**Computed maximum gap near the Fermi level and change in volume per atom for point defects in crystals that contain oxygen**

Below are 12 point defects in crystals that contain oxygen. The maximum gap near the Fermi level and change in volume per atom in the table come from PBE calculations run in VASP 6.6.1.

```
crystal     crystal structure                                             defect  max. gap near the Fermi level (eV)  change in volume (%)
Mg2ZnO3                 P-6m2                         Al-doped, cell of 36 atoms                               1.856                  0.07
TaAlPb2O6                Pmm2                                            16.7% F                               1.730                  3.36
ZnBe3O4                  Amm2                          N-doped, cell of 32 atoms                               2.819                  0.98
ZrHf2TiO8                Pmm2                          F-doped, cell of 24 atoms                               3.429                  1.24
MgZnO2                   P3m1  5.56% N, +2.4% biaxial strain in the (0001) plane                               1.102                 −0.13
Mg2Se3C2O3                 C2                          N-doped, cell of 30 atoms                               1.405                  0.64
In2O3                    R-3c                         Si-doped, cell of 30 atoms                               0.799                 −2.64
NbO2                   I4_1/a                         Ta-doped, cell of 24 atoms                               1.521                  0.06
SnO2                     Cmmm   12.5% P, −2.4% biaxial strain in the (110) plane                               0.503                 14.42
Zr3HfO8                  Pmm2                         Ta-doped, cell of 24 atoms                               3.822                 −0.33
ScBO3                    R-3c                         Zn-doped, cell of 40 atoms                               4.013                  2.68
Si3SnO8                  P2/m                                            12.5% N                               1.966                  1.71
```

For this set, knowing the maximum gap near the Fermi level tells you little about the change in volume per atom. Of all entries, SnO2 with 12.5% P has the largest change in volume per atom (14.42 %), while the change in volume per atom of Si-doped In2O3 is smallest (−2.64 %).